# Table of minimum optical phonon frequency, volume per atom and maximum zone-centre phonon frequency without LO shift for crystals that contain cobalt

The table lists 7 crystals that contain cobalt together with their minimum optical phonon frequency, volume per atom and maximum zone-centre phonon frequency without LO shift, calculated with PBEsol in VASP 6.6.1.

| crystal | structure | min. optical phonon at Γ (cm⁻¹) | volume per atom (Å³) | max. phonon at Γ, no LO shift (cm⁻¹) |
|---|---|---|---|---|
| Mn2Co | Fmmm | -119 | 10.567 | 276 |
| Co3Cu | P-6m2 | 92 | 10.577 | 303 |
| NbCo2Ru | P4/mmm | 163 | 12.470 | 240 |
| Mn2CoPd | P4/mmm | 161 | 12.828 | 289 |
| CoCuMo2 | P4/mmm | 132 | 12.968 | 248 |
| CoPt7 | Fm-3m | 77 | 14.582 | 211 |
| ZrCoBi | half-Heusler | 179 | 19.290 | 223 |

Of all crystals listed, ZrCoBi has the largest volume per atom (19.290 Å³) and Mn2Co the smallest (10.567 Å³). Crystals with a larger volume per atom tend to have a lower maximum zone-centre phonon frequency without LO shift. A counterexample is provided by Co3Cu and Mn2Co. The volume per atom is 10.577 Å³ for Co3Cu and 10.567 Å³ for Mn2Co, so that of Co3Cu is larger. The maximum zone-centre phonon frequency without LO shift is 303 cm⁻¹ for Co3Cu and 276 cm⁻¹ for Mn2Co, so that of Co3Cu is higher. Imaginary phonon frequencies are listed as negative values in the table. Where such a value occurs, the structure is unstable in this form.